The formation energy and band gap of crystals of space group Pm that contain phosphorus

Here are the formation energy and band gap I calculated for 16 crystals of space group Pm that contain phosphorus, using r2SCAN as implemented in GPAW 26.7.0.

| crystal | formation energy (eV/atom) | band gap (eV) |
|---|---|---|
| In4BiSbP2 | -0.2068 | 0.000 |
| In6As4PN | -0.2618 | 0.000 |
| Cu3AgP4Se4 | -0.1471 | 0.000 |
| In4SbAsP2 | -0.3119 | 0.000 |
| SiGe5P8 | 0.2044 | 0.000 |
| CuAg3P4Se4 | -0.0955 | 0.000 |
| In8Sb3As2P3 | -0.2968 | 0.000 |
| Al3InPN3 | -0.8808 | 0.220 |
| Al6Sb4AsP | -0.3688 | 0.931 |
| Al6Sb5P | -0.3197 | 0.945 |
| Al8Sb3As2P3 | -0.4866 | 0.991 |
| Al6Sb2AsP3 | -0.5197 | 1.031 |
| Al6Sb2As3P | -0.4885 | 1.096 |
| Al2Ga2AsP3 | -0.5949 | 1.562 |
| Al4AsP3 | -0.7147 | 2.106 |
| K2PH4N | -0.3682 | 2.605 |

The band gap and the formation energy broadly run against each other here, so that a larger band gap usually comes with a lower formation energy. An example that does not follow the pattern is K2PH4N, whose band gap of 2.605 eV exceeds the 0.220 eV of Al3InPN3, while the formation energy of K2PH4N (-0.3682 eV/atom) is higher than that of Al3InPN3 (-0.8808 eV/atom). The formation energy ranges from -0.8808 eV/atom for Al3InPN3 up to 0.2044 eV/atom for SiGe5P8. If you separate out the 8 crystals that contain aluminium, their mean formation energy is -0.5467 eV/atom, against -0.1855 eV/atom for the remaining ones.